### Distance to the site's neighbours and substitution energy for a set of point defects in crystals that contain titanium

For 10 point defects in crystals that contain titanium, the distance to the site's neighbours and substitution energy were calculated with PET-OMAD-S, using UPET 0.3.1. The values are given in the table below.

| crystal | crystal structure | defect | mean distance to neighbours (Å) | substitution energy (eV) |
|---|---|---|---|---|
| TiNbAlC | P-6m2 | Sn-doped, cell of 32 atoms | 2.98 | 0.2 |
| Ti2Al9W | P4/mmm | Zr-doped, cell of 24 atoms | 2.85 | -0.3 |
| TiWSi4 | F222 | Zr-doped, cell of 36 atoms | 2.84 | 0.4 |
| TiTaAl4 | Amm2 | Zn-doped, cell of 36 atoms | 2.79 | 0.0 |
| TiSeS | – | Te-doped, sheet, cell of 36 atoms | 2.75 | 1.0 |
| Ti3TaSi4 | Pmmm | W-doped, cell of 32 atoms | 2.75 | 1.2 |
| TiAlCu2 | Heusler | Sn-doped, cell of 32 atoms | 2.68 | 0.7 |
| ZrTi3Si4 | Pm | W-doped, cell of 32 atoms | 2.62 | 1.7 |
| TiTeS | – | Cl-doped, sheet, cell of 36 atoms | 2.58 | -0.3 |
| TiIrO4 | Cmmm | Rh-doped, cell of 24 atoms | 1.98 | -0.2 |

The values of the substitution energy and of the distance to the site's neighbours show no evident relation to each other in this table. The mean substitution energy is 1.1 eV among the 3 crystals that contain silicon and 0.2 eV among those that do not.